The numbers below are calculated, not measured. They give substitution energy and change in volume per atom for 15 point defects in crystals that contain indium, from PET-OMat-S runs in UPET.

```
crystal       crystal structure                      defect  substitution energy (eV)  change in volume (%)
Al2In2SbP3                   Pm  Ge-doped, cell of 32 atoms                      1.36                 1.030
InN                 zinc blende  Se-doped, cell of 32 atoms                     -0.21                 4.264
Mg2InAgS4                 I-42m  Ga-doped, cell of 40 atoms                      1.85                -0.535
InTe                  rock salt   I-doped, cell of 32 atoms                     -0.13                 1.465
Al3GaIn3As7                 R3m  Ge-doped, cell of 42 atoms                      1.12                 0.156
In2O3                      R-3c  Hg-doped, cell of 30 atoms                      4.40                 1.491
YSc4InN6                   C2/m  Hf-doped, cell of 36 atoms                     -0.33                 0.121
Ga6In2Sb3As5               P3m1  Ge-doped, cell of 48 atoms                      0.82                -0.103
Ga2InBiAs2                 P3m1  Te-doped, cell of 24 atoms                     -0.81                 0.454
GaInSe3                     R32  Zn-doped, cell of 30 atoms                      0.29                -0.103
InBP2                       R3m  Hg-doped, cell of 28 atoms                      0.51                -1.626
Al2In3P5                    R3m  Pb-doped, cell of 30 atoms                      1.78                 2.730
Al4InSb5                    R3m  Cd-doped, cell of 30 atoms                      0.47                 0.970
InP                 zinc blende  Mo-doped, cell of 32 atoms                      1.85                -1.082
In                          fcc  Sb-doped, cell of 27 atoms                     -0.11                 1.002
```

The largest change in volume per atom in the table belongs to Se-doped InN (4.264 %). The smallest belongs to Hg-doped InBP2 (-1.626 %). Change in volume per atom and substitution energy don't seem related here. Neither one tells you much about the other. I-doped InTe and Hg-doped In2O3 are close in change in volume per atom (1.465 %, 1.491 %) but not in substitution energy (-0.13 eV, 4.40 eV).